Crystals of three elements and their calculated maximum atomic spin moment and degree of spin polarisation near the Fermi level

The following data cover 12 crystals of three elements. For each crystal they give the maximum atomic spin moment and degree of spin polarisation near the Fermi level, calculated with LDA in FLEUR. The atomic positions and cell shapes had been optimised with PBEsol in advance.

| crystal | max. spin moment of an atom (μB) | degree of spin polarisation (%) |
|---|---|---|
| CoNi2Pt (P2/m) | 1.639 | 65.6 |
| AlCoNi2 (R-3m) | 1.566 | 40.2 |
| MnAlPb (P4/nmm) | 2.022 | 23.2 |
| MnAlGe (P4/nmm) | 1.627 | 62.6 |
| Nb2FeRu (P4/mmm) | 1.347 | 36.0 |
| MnCoB2 (Pmn2_1) | 1.481 | 34.7 |
| CoNiCu (C2/m) | 1.559 | 63.3 |
| Fe2NiPt (Cmmm) | 2.590 | 26.9 |
| FeCoPt (P3m1) | 2.550 | 43.1 |
| VCrO4 (Cmmm) | 2.005 | 72.6 |
| RbMnBi (P4/nmm) | 3.880 | 32.8 |
| NdZn2Si2 (I4/mmm) | 3.295 | 82.7 |

Across the table, the degree of spin polarisation near the Fermi level is highest for NdZn2Si2 and lowest for MnAlPb. The two values are 82.7 % and 23.2 %. The maximum atomic spin moment and the degree of spin polarisation near the Fermi level do not appear to be related in any clear way in these data.

MnAlPb and VCrO4 have nearly the same maximum atomic spin moment, 2.022 μB and 2.005 μB. Their degrees of spin polarisation near the Fermi level differ clearly, at 23.2 % and 72.6 %. Averaged over the 3 crystals that contain iron, the degree of spin polarisation near the Fermi level is 35.3 %. For the rest of the table the mean is 53.1 %.